## Maximum shift of a host atom, outward shift of the neighbours, density of states near the Fermi level and defect formation energy of point defects in crystals that contain germanium

For 10 point defects in crystals that contain germanium, LDA calculations in the unnamed plane-wave code yield the maximum shift of a host atom, outward shift of the neighbours, density of states near the Fermi level and defect formation energy shown in the table.

```
crystal      crystal structure                                                      defect  max. shift of a host atom (Å)  mean outward shift of neighbours (Å)  DOS within 0.4 eV of the Fermi level (states/eV per atom)  defect formation energy (eV)
Si3Ge3Sn2C2                R3m          Sn-on-Ge antisite (next to 3 Si), cell of 30 atoms                            0.2                                 0.151                                                        0.2                          0.84
Ti4Co7Ge6                Im-3m           Ti-on-Co antisite (6-fold site), cell of 34 atoms                            0.1                                 0.075                                                        0.6                          1.35
TiGe2                     Fddd                                Ti vacancy, cell of 35 atoms                            0.1                                −0.042                                                        0.4                          3.39
Sc4Co7Ge6                Im-3m                                Sc vacancy, cell of 33 atoms                            0.1                                −0.072                                                        0.7                          4.27
Pt2SiGe                 Pmc2_1  Pt vacancy (next to 4 Ge, 4 Pt and 2 Si), cell of 31 atoms                            0.3                                −0.097                                                        0.3                          1.39
Ta4GeC3                  P-43m                                 C vacancy, cell of 63 atoms                            0.1                                −0.144                                                        0.5                          1.53
LaCo2Ge                   R-3m                                Ge vacancy, cell of 31 atoms                            0.2                                −0.155                                                        1.0                          3.30
Si3GeSnC3                 P3m1                   C vacancy (site 1 of 3), cell of 31 atoms                            0.9                                −0.213                                                        0.1                          2.60
GeSn3                     P2/m                                Ge vacancy, cell of 31 atoms                            2.1                                −0.521                                                        0.2                          0.97
Si4GeSn3                 P-43m                                Sn vacancy, cell of 31 atoms                            0.6                                −0.585                                                        0.2                          3.07
```

Crystals with a larger outward shift of the neighbours mostly have a smaller maximum shift of a host atom. The Sn-on-Ge antisite in Si3Ge3Sn2C2 and the Sc vacancy in Sc4Co7Ge6 go the other way. The Sn-on-Ge antisite in Si3Ge3Sn2C2 has the larger outward shift of the neighbours, 0.151 Å against −0.072 Å, and still its maximum shift of a host atom is larger, 0.2 Å against 0.1 Å. Splitting the table, the 4 crystals that contain tin give a mean outward shift of the neighbours of −0.292 Å, the remaining ones −0.072 Å. Each defect is neutral, and its energy counts atoms as exchanged with the pure elements.